# Summary of surface energy, electron affinity and ionisation energy for films that contain phosphorus

For 15 films that contain phosphorus we calculated the surface energy, electron affinity and ionisation energy with PBE in VASP 6.6.1. The values are set out in the following table.

```
crystal,crystal structure,film,surface energy (J/m²),electron affinity (eV),ionisation energy (eV)
AlGa4P5(100),I-4,13.1 Å,1.119,3.45,4.7
AgP2(001),P2_1/c,10.9 Å,0.905,4.98,5.1
AlGa2P3(100),Cmc2_1,17.5 Å,0.635,3.83,5.4
Al4SbAs2P(11-20),R3m,10.2 Å,0.605,4.48,5.0
Li3PSe4(100),I-42m,6.0 Å,0.334,3.31,5.2
AlGa3As2P2(010),Cm,8.0 Å,0.659,4.05,5.3
Al3SbAsP(010),Imm2,4.1 Å,0.535,3.65,5.0
InBP2(11-20),R3m,7.4 Å,0.082,4.38,5.0
Al5SbAs3P(010),Imm2,8.2 Å,0.663,4.21,5.0
AlIn3P4(010),Cm,6.2 Å,0.677,4.63,5.4
GaAuAsP(11-20),R3m,7.8 Å,0.394,4.60,4.7
Zr2Co2SbP(11-20),R3m,4.2 Å,1.632,3.43,3.6
AlGaPN(11-20),R3m,7.0 Å,0.342,4.09,4.8
Ga2In3As4P(100),Imm2,8.4 Å,0.474,4.04,4.9
ZrP2(010),Pnma,5.3 Å,1.166,4.13,4.2
```

No clear trend links surface energy with ionisation energy across these crystals. The highest surface energy belongs to Zr2Co2SbP(11-20) (1.632 J/m²) and the lowest to InBP2(11-20) (0.082 J/m²).